Minimum optical phonon frequency, volume per atom, maximum zone-centre phonon frequency without LO shift and formation energy of crystals that contain titanium

For 10 crystals that contain titanium we calculated the minimum optical phonon frequency, volume per atom, maximum zone-centre phonon frequency without LO shift and formation energy with MACE-MPA-0, using MACE, and the results are collected in the following table.

```
crystal     structure  min. optical phonon at Γ (cm⁻¹)  volume per atom (Å³)  max. phonon at Γ, no LO shift (cm⁻¹)  formation energy (eV/atom)
HfTi3Si8         Imm2                           133.54                 14.80                                413.43                      -0.566
KLuTi2O6         Amm2                            30.92                 12.15                                772.74                      -3.121
HfTi2TaSi4       Pmmm                           -81.97                 15.60                                371.24                      -0.427
TiMnFe4         P-6m2                           109.11                 12.22                                281.16                      -0.113
Zr2TiNb2N5       R-3m                            66.01                 11.18                                484.63                      -1.432
LiLaHfTiO6      F-43m                          -225.24                 12.72                                870.61                      -3.209
MgTiO3             Cm                            20.77                 10.23                                779.91                      -2.972
Hf2TiNbS8        Cmm2                            54.15                 21.38                                373.48                      -1.221
CaTi2PbO6       I-42m                          -132.80                 12.07                                777.05                      -2.853
CeTi2Ge2Sb       P4mm                            56.23                 21.38                                218.90                      -0.439
```

The highest formation energy belongs to TiMnFe4 (-0.113 eV/atom). The lowest formation energy belongs to LiLaHfTiO6 (-3.209 eV/atom). As a rule of thumb for this table, the formation energy is lower in crystals whose maximum zone-centre phonon frequency without LO shift is higher. Not every pair fits. HfTi3Si8 has a maximum zone-centre phonon frequency without LO shift of 413.43 cm⁻¹ and Hf2TiNbS8 one of 373.48 cm⁻¹, so the maximum zone-centre phonon frequency without LO shift of HfTi3Si8 is higher, but the formation energy of HfTi3Si8 is higher: -0.566 eV/atom, compared with -1.221 eV/atom for Hf2TiNbS8. The mean formation energy is -3.039 eV/atom for the 4 crystals that contain oxygen and -0.700 eV/atom for those that do not. Imaginary phonon frequencies are listed in the table as negative numbers. Where one appears, the structure is not stable in this form.